Below are volume per atom and minimum optical phonon frequency for 13 crystals that contain silicon. Every value comes from PBE+D3 calculations done in CP2K 2026.2.

| crystal | structure | volume per atom (Å³) | min. optical phonon at Γ (cm⁻¹) |
|---|---|---|---|
| SiSn3C4 | P-43m | 14.740 | 142 |
| SiSn | R-3m | 27.736 | 54 |
| SnSiO4 | Cmmm | 10.208 | 136 |
| Si2Ge3C | Imm2 | 18.151 | 80 |
| Si3C5 | P-43m | 9.168 | 386 |
| SiGeSn2 | P-4m2 | 28.783 | 56 |
| SiPb3 | P3m1 | 36.765 | 12 |
| SrAuSi3 | I4mm | 19.057 | 104 |
| SiSb2 | Pa-3 | 25.238 | 57 |
| SiGe | R-3m | 21.883 | 78 |
| SiGeAs2Cl2 | C2 | 30.507 | -27 |
| SiO2 | R32 | 16.031 | 88 |
| CdSiN2 | R3m | 12.358 | 112 |

Range of minimum optical phonon frequency: from -27 cm⁻¹ for SiGeAs2Cl2 up to 386 cm⁻¹ for Si3C5. On the whole, minimum optical phonon frequency and volume per atom move in opposite directions. Where the minimum optical phonon frequency is higher, the volume per atom is mostly smaller.

Not every pair follows the tendency. The minimum optical phonon frequency of SiSn3C4 is higher than that of SnSiO4 (142 cm⁻¹ versus 136 cm⁻¹), while its volume per atom of 14.740 Å³ is larger than the 10.208 Å³ of SnSiO4. Among the 3 crystals that contain carbon, the mean minimum optical phonon frequency comes to 203 cm⁻¹, while the others have a mean of 67 cm⁻¹. Negative entries in the phonon table stand for imaginary frequencies, so the structure is not stable in this form.